We look at 14 arsenic-doped crystals. Their distance to the site's neighbours and density of states near the Fermi level were calculated with PBEsol. The code was GPAW 26.7.0.

\begin{tabular}{lrrrr}
\hline
crystal & crystal structure & defect & mean distance to neighbours (Å) & DOS within 0.4 eV of the Fermi level (states/eV per atom) \\
\hline
HfRuP & P-62m & As-doped, cell of 27 atoms & 2.66 & 0.498 \\
TaSi2 & P6\_222 & As-doped, cell of 27 atoms & 2.87 & 0.311 \\
WSiGe & I4mm & As-doped, cell of 27 atoms & 2.68 & 0.210 \\
RuSi & CsCl type & As-doped, cell of 32 atoms & 2.55 & 0.195 \\
HfCo2Si2 & I4/mmm & As-doped, cell of 25 atoms & 2.29 & 0.569 \\
Si3Ge2SnC2 & Pmm2 & As-doped, +3\% biaxial strain in the (001) plane, cell of 32 atoms & 2.46 & 0.234 \\
TiSi & Cmmm & As-doped, +0.8\% biaxial strain in the (010) plane, cell of 32 atoms & 2.79 & 0.612 \\
CaGaGe & P6\_3/mmc & As-doped, cell of 36 atoms & 2.59 & 0.243 \\
Si2Ge3Sn2C & R3m & As-doped, cell of 32 atoms & 2.52 & 0.171 \\
Si7C & Amm2 & As-doped, cell of 32 atoms & 2.49 & 0.123 \\
CuO & P4\_2/mmc & As-doped, cell of 32 atoms & 2.25 & 0.503 \\
TaGe2 & P6\_222 & As-doped, cell of 27 atoms & 2.78 & 0.327 \\
SrCuP & P6\_3/mmc & As-doped, cell of 24 atoms & 2.44 & 0.167 \\
In2GeTe4 & – & As-doped, sheet, cell of 28 atoms & 2.63 & 0.319 \\
\hline
\end{tabular}

Sorting by density of states near the Fermi level gives no clear order in distance to the site's neighbours. The two look unrelated in this set.